Calculated elastic constant C11, Poisson's ratio and volume per atom for 10 crystals that contain aluminium are given in the table. The calculations used PET-OMat-S as implemented in UPET 0.3.1.

```
crystal            C11 (GPa)  Poisson's ratio  volume per atom (Å³)
Al3Cu2Rh (P4/mmm)        147            0.380                 13.38
AlCoAg2 (P3m1)           153            0.347                 15.36
AlWN2 (P3m1)             334            0.334                 11.23
AlRhRu (I4mm)            312            0.329                 13.81
AlGaIrRu (P4mm)          351            0.289                 13.79
TiTaAl2 (I4/mmm)         180            0.278                 16.41
Al2InAs2P (I-4m2)        119            0.270                 24.37
Al2SbP (P-4m2)           120            0.264                 25.19
Al4SbAs3 (P-43m)          95            0.258                 25.15
ThAl8Fe4 (I4/mmm)        270            0.222                 15.00
```

- The highest Poisson's ratio in the table belongs to Al3Cu2Rh (0.380), and the lowest to ThAl8Fe4 (0.222).
- There is a general tendency for the Poisson's ratio to be lower in crystals whose volume per atom is larger, with some departures.
- Compare AlCoAg2 with AlGaIrRu. The volume per atom is 15.36 Å³ for AlCoAg2 and 13.79 Å³ for AlGaIrRu, so it is larger for AlCoAg2, yet the Poisson's ratio of AlCoAg2, 0.347, is higher than the 0.289 of AlGaIrRu.